## Crystals of space group F-43m: bulk modulus, longitudinal speed of sound, elastic constant C11 and electron mean free path at 300 K

Given below are bulk modulus, longitudinal speed of sound, elastic constant C11 and electron mean free path at 300 K of 13 crystals of space group F-43m, as calculated with PBEsol using the unnamed plane-wave code.

| crystal | bulk modulus (GPa) | longitudinal speed of sound (km/s) | C11 (GPa) | electron mean free path at 300 K (nm) |
|---|---|---|---|---|
| TiNbMo2 | 210 | 5.75 | 326.6 | 5 |
| TiCu4Ru | 195 | 5.43 | 312.6 | 3 |
| ZrTiIrMo | 206 | 5.40 | 354.2 | 5 |
| TiAlCuRh | 179 | 5.87 | 211.7 | 2 |
| TiTaIrMo | 254 | 5.47 | 467.8 | 22 |
| NbVMo2 | 237 | 6.15 | 406.1 | 12 |
| TiAlNiCu | 165 | 6.32 | 209.8 | 5 |
| TiCu4Ag | 158 | 5.37 | 238.3 | 2 |
| TiIrWMo | 277 | 5.53 | 440.4 | 3 |
| AlAgPtRu | 206 | 4.79 | 240.3 | 4 |
| InCu4Ag | 130 | 4.44 | 172.6 | 13 |
| TiCu4Pt | 193 | 5.19 | 303.3 | 13 |
| TiNbRuMo | 229 | 6.25 | 409.9 | 6 |

A tendency is seen: as the elastic constant C11 rises, the bulk modulus mostly rises with it. The trend is not followed by TiCu4Ru and AlAgPtRu. The elastic constant C11 of TiCu4Ru is higher (312.6 GPa, against 240.3 GPa for AlAgPtRu), while the bulk modulus of TiCu4Ru, at 195 GPa, is lower than the 206 GPa of AlAgPtRu. It is not shown by calculations of this kind that all these crystals can be made. Some have only been described on paper.